For 19 crystals of space group R3m that contain oxygen I ran SevenNet-0 calculations in SevenNet 0.13.0. The table gives the resulting minimum optical phonon frequency and mean nearest-neighbour distance.

| crystal | min. optical phonon at Γ (cm⁻¹) | mean nearest-neighbour distance (Å) |
|---|---|---|
| Ca3LaTa3O12 | -193.65 | 2.0476 |
| Ca3SbPO8 | -192.26 | 1.8524 |
| AlInCd3O6 | -136.06 | 2.1450 |
| HfSnPb2O6 | -88.63 | 2.1402 |
| CdGeCO | -85.44 | 2.0342 |
| Mg3AlInO6 | -85.09 | 1.9974 |
| ZrNbPb2O6 | -49.76 | 2.1392 |
| KAsCO | -27.36 | 1.7845 |
| In2Cd3O6 | 32.79 | 2.1940 |
| Zn2In2CdO6 | 41.96 | 2.0709 |
| Zn2Ga2CdO6 | 42.34 | 1.9974 |
| Zn2Al2CdO6 | 47.51 | 1.9647 |
| BaPbO3 | 52.41 | 2.3597 |
| BaZrO2F2 | 61.75 | 2.2392 |
| AlInCdO4 | 66.53 | 2.0178 |
| NaTi4BiO8 | 89.42 | 2.0259 |
| MgGaInO4 | 92.00 | 2.0089 |
| Ga2O3 | 116.29 | 1.9662 |
| Sc2O3 | 132.08 | 2.0714 |

Sc2O3 has the highest minimum optical phonon frequency in the table, 132.08 cm⁻¹. Ca3LaTa3O12 has the lowest, -193.65 cm⁻¹. The mean nearest-neighbour distance does not track the minimum optical phonon frequency here, as far as I can see. Along the group series Zn2Al2CdO6 47.51 cm⁻¹, Zn2Ga2CdO6 42.34 cm⁻¹, Zn2In2CdO6 41.96 cm⁻¹, the minimum optical phonon frequency falls without a break. The 3 crystals that contain gallium have a mean minimum optical phonon frequency of 83.54 cm⁻¹. The others average -20.86 cm⁻¹.

Where the table shows a frequency below zero, the mode is imaginary. So the structure, in this form, is not stable.